### Computed maximum gap near the Fermi level and distance to the site's neighbours for point defects in crystals that contain silicon

Each row of the table is one of 9 point defects in crystals that contain silicon, and the columns give the maximum gap near the Fermi level and distance to the site's neighbours. These values were obtained by calculation with r2SCAN in GPAW.

```
crystal  crystal structure                      defect  max. gap near the Fermi level (eV)  mean distance to neighbours (Å)
SiGe2                I-4m2                       5% Sb                               0.740                            2.591
Si                 diamond                     1.85% P                               0.697                            2.358
Si5Ge7                  R3   P-doped, cell of 24 atoms                               0.333                            2.391
Si3SnO8               Cmmm  Ge-doped, cell of 24 atoms                               3.857                            1.887
SiGe3                  R3m  Bi-doped, cell of 28 atoms                               0.351                            2.708
Si4GeSn               P3m1                     4.17% P                               0.300                            2.491
Si7Sn                P-4m2  Ga-doped, cell of 32 atoms                               0.351                            2.414
SiC               wurtzite                     12.5% N                               2.600                            1.924
Al2SiO5               Pnma  Ge-doped, cell of 32 atoms                               5.398                            1.744
```

As a rough rule, crystals with a larger maximum gap near the Fermi level tend to have a smaller distance to the site's neighbours. SiGe2 with 5% Sb and P-doped Si5Ge7 run against this tendency. SiGe2 with 5% Sb has the larger maximum gap near the Fermi level of the two (0.740 eV and 0.333 eV), while its distance to the site's neighbours is larger (2.591 Å and 2.391 Å). For distance to the site's neighbours, the table runs from 1.744 Å for Ge-doped Al2SiO5 up to 2.708 Å for Bi-doped SiGe3. If we take only the crystals that contain germanium, there are 4 of them, and their mean distance to the site's neighbours is 2.545 Å. The remaining ones come to 2.065 Å.